This table gives calculated values of the band gap and mean nearest-neighbour distance for 16 crystals of space group I-42d. The calculations were carried out with PBE in SIESTA.

| crystal | band gap (eV) | mean nearest-neighbour distance (Å) |
|---|---|---|
| NaPN2 | 4.50 | 1.855 |
| LiPN2 | 3.69 | 1.778 |
| MgSiN2 | 3.44 | 1.858 |
| GeO2 | 3.34 | 1.796 |
| Zn2SiO4 | 2.79 | 1.759 |
| AlAgS2 | 2.06 | 2.361 |
| La2CdS4 | 1.75 | 2.779 |
| Y2CdS4 | 1.68 | 2.648 |
| Zr2HfN4 | 1.48 | 2.066 |
| AlAgTe2 | 1.16 | 2.699 |
| AlCuTe2 | 1.12 | 2.639 |
| CdBi2S4 | 1.03 | 2.657 |
| GaInP2 | 0.91 | 2.456 |
| InAgS2 | 0.43 | 2.542 |
| InCuSe2 | 0.00 | 2.511 |
| Ga2BiSb | 0.00 | 2.740 |

As a rule, though not without exceptions, the crystals whose mean nearest-neighbour distance is larger are those whose band gap is smaller. The comparison of La2CdS4 with InCuSe2 runs against this pattern. Although La2CdS4 has a larger mean nearest-neighbour distance (2.779 Å versus 2.511 Å), its band gap of 1.75 eV is larger than that of InCuSe2 (0.00 eV). The largest mean nearest-neighbour distance in the table belongs to La2CdS4 (2.779 Å), while Zn2SiO4 has the smallest (1.759 Å).